The following table holds 9 crystals that contain strontium together with their mean nearest-neighbour distance and maximum atomic spin moment, all calculated by me with HSE06 in the unnamed code.

| crystal | structure | mean nearest-neighbour distance (Å) | max. spin moment of an atom (μB) |
|---|---|---|---|
| Ba2SrFe3O9 | P-3m1 | 2.1111 | 3.7 |
| BaSr2Fe3O9 | P-3m1 | 2.0892 | 3.7 |
| SrMnWO6 | P312 | 1.9636 | 2.8 |
| SrMnSO6 | P312 | 1.7754 | 2.7 |
| SrMnF6 | Fm-3m | 1.8760 | 2.6 |
| Sr3Ru2O7 | I4/mmm | 2.1115 | 1.3 |
| SrCo2O3 | Cmmm | 1.9759 | 0.9 |
| BaSrCo4O6 | C2/m | 1.9915 | 0.9 |
| SrReTeO6 | P312 | 2.0175 | 0.7 |

I find the largest mean nearest-neighbour distance for Sr3Ru2O7 (2.1115 Å) and the smallest for SrMnSO6 (1.7754 Å). In this table I find no clear relation between the maximum atomic spin moment and the mean nearest-neighbour distance.